This table holds calculated values, not measured ones: the volumes per atom of 6 crystals with the zinc-blende structure that contain tellurium, obtained with LAK in VASP. I did not calculate the mean atomic mass. It comes directly from the chemical formula.

```
crystal  mean atomic mass (u)  volume per atom (Å³)
GeTe                   100.11                39.625
CdTe                   120.00                37.474
HgTe                   164.09                37.975
MgTe                    75.95                34.630
ZnTe                    96.49                30.217
BeTe                    68.31                23.384
```

The largest volume per atom in the table belongs to GeTe, at 39.625 Å³, and the smallest to BeTe, at 23.384 Å³. A higher mean atomic mass usually goes with a larger volume per atom here. Compare CdTe with GeTe. Although CdTe has the higher mean atomic mass, 120.00 u against 100.11 u, its volume per atom of 37.474 Å³ is smaller than that of GeTe, 39.625 Å³. The series ZnTe 30.217 Å³, CdTe 37.474 Å³, HgTe 37.975 Å³ differs in a single element, taken from successive rows of one group, and the volume per atom grows from each member to the next.